Mean nearest-neighbour distance, density and formation energy in a set of crystals that contain hafnium

This entry holds the mean nearest-neighbour distance, density and formation energy of 9 crystals that contain hafnium, as calculated with PET-MAD-S 1.6 in UPET. The mean atomic mass is not a calculated result. It follows directly from the formula.

\begin{tabular}{lrrrr}
\hline
crystal & mean nearest-neighbour distance (Å) & density (g/cm³) & formation energy (eV/atom) & mean atomic mass (u) \\
\hline
Hf2ZnPd (Heusler) & 2.848 & 12.34 & -0.3478 & 132.19 \\
SrHfSb2S2 (P4mm) & 2.764 & 6.56 & -1.1766 & 95.62 \\
HfTaSi4 (P2\_1/m) & 2.528 & 8.52 & -0.4370 & 78.63 \\
HfZnP2 (R3m) & 2.426 & 5.63 & -0.5493 & 76.45 \\
Hf5Ge3PbC3 (P3m1) & 2.348 & 9.20 & -0.0977 & 112.80 \\
Zr3HfN4 (Cmmm) & 2.276 & 8.77 & -1.9669 & 63.52 \\
ZrHfNbN3 (Imm2) & 2.235 & 9.69 & -1.6898 & 67.44 \\
ZrHf2Ti2N5 (R3m) & 2.200 & 9.35 & -1.9297 & 61.40 \\
ZrHf2Ti2N5 (I4/mmm) & 2.188 & 9.23 & -1.9235 & 61.40 \\
\hline
\end{tabular}

- On the whole, the mean atomic mass rises with the mean nearest-neighbour distance: where the mean nearest-neighbour distance is larger, the mean atomic mass is mostly higher too.
- Compare HfTaSi4 and Hf5Ge3PbC3: mean nearest-neighbour distance 2.528 Å and 2.348 Å, mean atomic mass 78.63 u and 112.80 u. Here the crystal with the larger mean nearest-neighbour distance has the lower mean atomic mass, against the trend.
- The mean nearest-neighbour distance is largest for Hf2ZnPd, with 2.848 Å, and smallest for ZrHf2Ti2N5 (I4/mmm), with 2.188 Å.